Calculations with r2SCAN in VASP 6.6.1 have given us the density of states near the Fermi level and substitution energy of 13 point defects in crystals that contain gold, which are set out in the table below.

```
crystal      crystal structure                      defect  DOS within 0.4 eV of the Fermi level (states/eV per atom)  substitution energy (eV)
AuPt3                     Cmmm  Ga-doped, cell of 32 atoms                                                        1.0                    −1.985
BaLaAuSi3                 Amm2  As-doped, cell of 24 atoms                                                        0.4                    −0.862
Nb3Au2                  I4/mmm  Pt-doped, cell of 25 atoms                                                        0.6                    −0.716
InAuSb2                   P3m1  Ga-doped, cell of 36 atoms                                                        0.5                    −0.714
AgAu3                   I4/mmm  In-doped, cell of 32 atoms                                                        0.3                    −0.435
LuInAu2                Heusler  Pd-doped, cell of 32 atoms                                                        0.4                    −0.322
SrAuSi3                   I4mm  Ge-doped, cell of 25 atoms                                                        0.2                     0.045
Cs4Au7Sn2                 R-3m  Bi-doped, cell of 26 atoms                                                        0.3                     0.359
TiAu                    P4/nmm  Zn-doped, cell of 32 atoms                                                        0.5                     0.481
In3Au2Sn                   R3m  As-doped, cell of 24 atoms                                                        0.3                     0.579
In3Au4Sn3                 P3m1  Ag-doped, cell of 30 atoms                                                        0.3                     0.640
Ba3Zn2Au2P4              P-3m1  Hg-doped, cell of 44 atoms                                                        0.1                     0.708
Au                         fcc  As-doped, cell of 27 atoms                                                        0.3                     0.731
```

In most cases, the crystals whose density of states near the Fermi level is higher are those whose substitution energy is lower. Against this trend, Zn-doped TiAu combines a higher density of states near the Fermi level than In-doped AgAu3 (0.5 states/eV per atom versus 0.3 states/eV per atom) with a substitution energy that is higher (0.481 eV versus −0.435 eV).

For the rest of the table the mean substitution energy is −0.307 eV, whereas for the 3 crystals that contain tin it is 0.526 eV. The substitution energy ranges from −1.985 eV for Ga-doped AuPt3 up to 0.731 eV for As-doped Au. Each defect is treated as neutral, and its energy is calculated for atoms exchanged with the pure elements.